**Computed change in volume per atom and distance to the site's neighbours of selected point defects in crystals that contain germanium**

The table lists the change in volume per atom and distance to the site's neighbours of 7 point defects in crystals that contain germanium, as calculated at the r2SCAN+D3(BJ) level with GPAW 26.7.0.

```
crystal     crystal structure                                          defect  change in volume (%)  mean distance to neighbours (Å)
Si4GeC3                 P-43m                                          25% Ga                   2.8                           2.1505
Si2Ge3SnN8               Imm2                      Bi-doped, cell of 28 atoms                   6.6                           2.2285
Ge                    diamond                                        6.25% Li                  -0.8                           2.7410
GeO2                 P4_2/mnm  25% F, −1.6% biaxial strain in the (001) plane                  10.1                           2.0450
GeSnSe3S                 P3m1                       P-doped, cell of 24 atoms                  -0.9                           2.4332
Si4GeC5                 I-4m2                      Ga-doped, cell of 50 atoms                   0.3                           2.0117
SiGeSn2                  P3m1                                          25% In                  -1.6                           2.7537
```

A larger distance to the site's neighbours is, in most cases, accompanied by a smaller change in volume per atom. A departure from this tendency is seen for Bi-doped Si2Ge3SnN8 and Ga-doped Si4GeC5. Although the distance to the site's neighbours of Bi-doped Si2Ge3SnN8 (2.2285 Å) is larger than that of Ga-doped Si4GeC5 (2.0117 Å), its change in volume per atom is larger, at 6.6 % against 0.3 %.